**Formation energy, band gap on the k-point mesh, volume per atom and net spin moment per atom of crystals of space group Amm2 that contain fluorine**

Calculated formation energy, band gap on the k-point mesh, volume per atom and net spin moment per atom for 17 crystals of space group Amm2 that contain fluorine. Method: PBE+U. Code: VASP. A gap below 0.1 eV counts as zero.

```
crystal	formation energy (eV/atom)	gap on the k-point mesh (eV)	volume per atom (Å³)	net moment per atom (μB)
CsCo4Ag3F12	-2.044	2.09	13.77	0.00
V6AgO15F	-2.080	0.00	11.56	0.00
Ni6OF11	-2.188	1.01	11.47	0.06
NaV6O15F	-2.223	0.46	11.50	0.00
KV6O15F	-2.225	0.00	11.85	0.00
V4Ni2O9F3	-2.290	1.46	10.95	0.39
Cr2O3F	-2.320	0.00	10.60	0.83
Rb4CoCu3F12	-2.417	0.00	14.40	0.10
Na3TlNi4F12	-2.502	3.95	12.57	0.00
Fe6OF11	-2.508	1.67	12.50	0.06
V7FeO12F4	-2.558	0.00	11.08	0.62
V8Mn2O15F5	-2.569	0.00	11.05	0.63
V9FeO15F5	-2.570	0.20	11.04	0.60
V5MnO9F3	-2.589	1.04	11.38	0.61
V7MnO12F4	-2.616	0.92	11.31	0.58
V5CrO9F3	-2.636	1.29	11.11	0.56
Cs3Cd2CoF9	-2.678	2.63	18.01	0.20
```

Trend: larger net spin moment per atom, smaller volume per atom. It holds for most rows, not all. One case that does not fit: Cs3Cd2CoF9 against V6AgO15F. The net spin moment per atom of Cs3Cd2CoF9 is larger (0.20 μB against 0.00 μB). Its volume per atom is larger (18.01 Å³ against 11.56 Å³). The volume per atom of Cs3Cd2CoF9 is the largest here, 18.01 Å³. That of Cr2O3F is the smallest, 10.60 Å³. These calculations do not show whether all of these crystals can be made. Some exist only on paper.